We ran LDA calculations in Quantum ESPRESSO 7.5 for 8 crystals of space group F-43m and report their Fermi velocity and lattice parameter a in the following table.

| crystal | mean Fermi velocity (×10⁵ m/s) | a (Å) |
|---|---|---|
| LiCdAuSn | 10.4 | 6.60 |
| LiCdPdSn | 10.4 | 6.41 |
| TaAlWMo | 3.8 | 6.27 |
| Li2InRh | 7.7 | 6.14 |
| InCoCuAu | 4.5 | 6.07 |
| TiAlCuIr | 2.7 | 5.99 |
| Li2GaPt | 8.9 | 5.91 |
| InCoNiCu | 2.5 | 5.81 |

If we take only the 4 crystals that contain lithium, the mean Fermi velocity is 9.3 ×10⁵ m/s, compared with 3.4 ×10⁵ m/s for the remaining ones. The Fermi velocity and the lattice parameter a broadly follow each other in this table: where one is higher, the other is mostly larger. An example that does not fit is Li2GaPt, whose Fermi velocity (8.9 ×10⁵ m/s) is higher than that of TaAlWMo (3.8 ×10⁵ m/s), although its lattice parameter a (5.91 Å) is smaller than that of TaAlWMo (6.27 Å).